Here we collect the density of states near the Fermi level, mean nearest-neighbour distance and density of 16 crystals that contain zirconium. The values come from calculations with revPBE, run in VASP. The mean atomic mass is not a calculated result. It follows from the formula.

```
crystal   structure  DOS within 0.2 eV of the Fermi level (states/eV per atom)  mean nearest-neighbour distance (Å)  density (g/cm³)  mean atomic mass (u)
ZrB2         P6/mmm                                                        0.1                                2.078            6.004                    38
ZrC       rock salt                                                        0.2                                2.364            6.491                    52
ZrN       rock salt                                                        0.3                                2.307            7.119                    53
ZrNbN2       P4/mmm                                                        0.5                                2.261            7.614                    53
Zr2AlC     P6_3/mmc                                                        0.3                                2.498            5.206                    55
Zr2SiC         R-3m                                                        0.4                                2.456            5.635                    56
ZrAgS2          R3m                                                        0.4                                2.661            5.417                    66
ZrRuP         P-62m                                                        0.6                                2.560            7.967                    74
Zr2InC     P6_3/mmc                                                        0.3                                2.539            6.829                    77
Zr2SnC     P6_3/mmc                                                        0.4                                2.526            7.060                    78
ZrAlWC        P-6m2                                                        0.6                                2.372            8.547                    79
ZrSe      NiAs type                                                        0.4                                2.773            6.946                    85
ZrHf3N4       Pm-3m                                                        0.3                                2.284           11.892                    85
Zr2TaWN2       P4mm                                                        0.8                                2.246           10.566                    96
Zr2TlC     P6_3/mmc                                                        0.3                                2.545            8.708                   100
YZrHf2         Pmm2                                                        0.9                                3.206            8.891                   134
```

The lowest density belongs to Zr2AlC (5.206 g/cm³). The highest belongs to ZrHf3N4 (11.892 g/cm³). In most cases, a higher density comes with a higher mean atomic mass. ZrNbN2 and Zr2InC break the pattern. The density is 7.614 g/cm³ for ZrNbN2 and 6.829 g/cm³ for Zr2InC. The mean atomic mass is 53 u for ZrNbN2 and 77 u for Zr2InC, so that of ZrNbN2 is lower. The atoms of Zr2InC are heavier than those of ZrNbN2. They also take up more room, 18.802 Å³ per atom against 11.566 Å³. This is why Zr2InC is still the less dense crystal. This is not the only exception. For ZrRuP and ZrSe, the density is 7.967 g/cm³ and 6.946 g/cm³, so ZrRuP has the higher density. The mean atomic mass is 74 u for ZrRuP and 85 u for ZrSe, so the mean atomic mass of ZrRuP is lower. More room per atom explains why ZrSe is less dense than ZrRuP. The volume per atom is 20.344 Å³ for ZrSe and 15.512 Å³ for ZrRuP. This outweighs the heavier atoms of ZrSe. We can split the table in two. The 4 crystals that contain nitrogen average 9.298 g/cm³ in density. The others average 6.975 g/cm³.